For 9 crystals that contain oxygen, the refractive index and density were calculated in VASP 6.6.1 with PBEsol. The results are tabulated here.

| crystal | structure | long-wavelength refractive index | density (g/cm³) |
|---|---|---|---|
| GaWBiO6 | P312 | 2.56 | 8.12 |
| BaSrHf2O6 | P4/mmm | 2.14 | 8.02 |
| ScGa2BiO6 | R3 | 2.36 | 7.16 |
| Sr2TiSnO6 | I4/m | 2.23 | 5.81 |
| GeSnO4 | Pmma | 2.05 | 5.80 |
| K2CdSe2O6 | R-3m | 1.80 | 4.16 |
| GeO2 | C222_1 | 1.66 | 3.55 |
| Ti3GeN4O2 | P1 | 2.35 | 3.19 |
| NaClO3 | P2_1/m | 1.57 | 2.54 |

In most cases, the refractive index is higher where the density is higher. One case against the trend: for GeSnO4 the density is 5.80 g/cm³ and the refractive index is 2.05, for Ti3GeN4O2 the density is 3.19 g/cm³ and the refractive index is 2.35. The higher density here comes with the lower refractive index.